Below are 9 crystals of two elements with their mean nearest-neighbour distance, longitudinal speed of sound and elastic constant C33. We computed them with SevenNet-l3i5, using SevenNet 0.13.0.

| crystal | structure | mean nearest-neighbour distance (Å) | longitudinal speed of sound (km/s) | C33 (GPa) |
|---|---|---|---|---|
| MnSi2 | I4/mcm | 2.3473 | 7.12 | 244 |
| Al5Co | I4/mcm | 2.5097 | 6.37 | 195 |
| Nb3N2 | R-3m | 2.1972 | 5.94 | 294 |
| V2Mn | CdI2 type | 2.5219 | 6.12 | 282 |
| TiN | WC type | 2.1591 | 9.48 | 943 |
| Co2O3 | R-3c | 1.9321 | 9.18 | 442 |
| Th2Al | I4/mcm | 3.1026 | 3.24 | 82 |
| VMn2 | P6_3/mmc | 2.3563 | 6.76 | 337 |
| CuI | wurtzite | 2.6184 | 3.23 | 71 |

Of all crystals here, TiN has the highest longitudinal speed of sound (9.48 km/s) and CuI the lowest longitudinal speed of sound (3.23 km/s). A higher elastic constant C33 tends to go with a higher longitudinal speed of sound. Nb3N2 and MnSi2 break the trend. With 294 GPa, the elastic constant C33 of Nb3N2 is higher than the 244 GPa of MnSi2. The longitudinal speed of sound of Nb3N2 is lower, though: 5.94 km/s against 7.12 km/s.